# Current results on mean nearest-neighbour distance, elastic constant C12 and longitudinal speed of sound for crystals that contain palladium

The table below lists the mean nearest-neighbour distance, elastic constant C12 and longitudinal speed of sound I have calculated so far for 11 crystals that contain palladium, using MACE-MPA-0 in MACE 0.3.16.

```
crystal              mean nearest-neighbour distance (Å)  C12 (GPa)  longitudinal speed of sound (km/s)
BaLiPdH3 (P6_3/mmc)                                2.036       39.6                                3.70
ThPd3 (P6_3/mmc)                                   2.898      114.7                                4.19
CuPdIr4 (P4/mmm)                                   2.585      248.3                                4.24
Ta3Pd (Pm-3n)                                      2.649      142.3                                4.42
GaPd5P (P4/mmm)                                    2.531      134.6                                4.80
SrPdO2 (P4/mmm)                                    2.207      118.7                                5.00
CoCuPd (P-3m1)                                     2.599      123.5                                5.12
Pd4Mo (I4/m)                                       2.750      133.0                                5.13
FeNi5PdRe (P4/mmm)                                 2.557      175.0                                5.45
MnNi6Pd (P4/mmm)                                   2.529      148.7                                5.78
FeCo3Ni3Pd (P4mm)                                  2.512      143.7                                5.83
```

I see no clear relation between longitudinal speed of sound and mean nearest-neighbour distance in this table.